Longitudinal speed of sound, bulk modulus, Poisson's ratio and shear modulus in a set of crystals that contain arsenic

For 8 crystals that contain arsenic, the longitudinal speed of sound, bulk modulus, Poisson's ratio and shear modulus given below were calculated with PET-OMat-S using UPET.

\begin{tabular}{lrrrr}
\hline
crystal & longitudinal speed of sound (km/s) & bulk modulus (GPa) & Poisson's ratio & shear modulus (GPa) \\
\hline
NaAs (P2\_12\_12\_1) & 3.2 & 22.47 & 0.3444 & 8 \\
MgPbAsP (I2\_12\_12\_1) & 3.7 & 42.28 & 0.3134 & 18 \\
Sr2CaAsBr3 (P4/mmm) & 4.0 & 32.61 & 0.2457 & 20 \\
Zn2GeSnAs4 (Ama2) & 4.2 & 53.00 & 0.2680 & 29 \\
CdGeAsN (P3m1) & 4.3 & 65.79 & 0.3030 & 30 \\
Al2Ga2SbAsP2 (C2) & 5.4 & 64.74 & 0.2463 & 40 \\
Al3Ga2In3As2P6 (P1) & 5.4 & 67.19 & 0.2637 & 38 \\
OsAsP (P2\_12\_12) & 5.8 & 185.53 & 0.2436 & 115 \\
\hline
\end{tabular}

Of all entries, OsAsP has the highest longitudinal speed of sound (5.8 km/s) and NaAs has the lowest (3.2 km/s). Comparing any two crystals, the one with the higher longitudinal speed of sound usually has the higher shear modulus too. Averaged over the 4 crystals that contain phosphorus, the longitudinal speed of sound is 5.1 km/s. For the remaining crystals the mean is 3.9 km/s.